The table lists the density and net spin moment per atom of 10 crystals that contain chromium, all calculated with PBE in VASP. Volumes from PBE are usually slightly larger than measured ones, which makes the densities slightly too low.

```
crystal    structure  density (g/cm³)  net moment per atom (μB)
CrAgTe2          R3m              6.5                      0.75
Cr2CuSe4      spinel              5.7                      0.74
CrSb2         I4/mcm              8.0                      0.69
Cr2NiO4       spinel              5.2                      0.57
TaV4CrO12       Cmmm              5.6                      0.39
ZrTiCrN3        P3m1              6.3                      0.36
Cs6Cr2O5          Cm              4.6                      0.31
Cr2MoO9         Cmmm              3.5                      0.03
Zn2CrFe       P4/mmm              7.3                      0.00
Zn4Cr3Cu       Im-3m              7.1                      0.00
```

The density is highest for CrSb2 at 8.0 g/cm³ and lowest for Cr2MoO9 at 3.5 g/cm³. We find no clear link between the density and the net spin moment per atom for this set of crystals.